### Density and Fermi velocity across a set of crystals that contain carbon

Using VASP at the PBEsol level, we computed the density and Fermi velocity of 9 crystals that contain carbon. The table collects these results.

```
crystal     structure  density (g/cm³)  mean Fermi velocity (×10⁵ m/s)
NiSnC    half-Heusler             7.54                            5.17
TiSnC2           R-3m             6.83                            5.13
Nb2SiC           R-3m             6.74                            4.89
VWC2            P-6m2             9.58                            4.74
TaVCN             R3m            10.89                            4.71
TaGeSnC          Pmm2             8.30                            4.71
TaMoSnC          Pmm2             9.57                            3.75
HfNbC2          P-6m2            10.31                            3.06
HfCrCN            R3m            10.42                            3.06
```

Compare the Fermi velocity with the density: where the first is higher, the second is usually lower. The tendency does not hold for NiSnC and Nb2SiC. The Fermi velocity of NiSnC is higher, 5.17 ×10⁵ m/s against 4.89 ×10⁵ m/s, but its density, 7.54 g/cm³, is higher than that of Nb2SiC, 6.74 g/cm³. TaVCN and HfNbC2 likewise do not follow the pattern, because TaVCN combines the higher Fermi velocity (4.71 ×10⁵ m/s versus 3.06 ×10⁵ m/s) with a density that is higher (10.89 g/cm³ versus 10.31 g/cm³).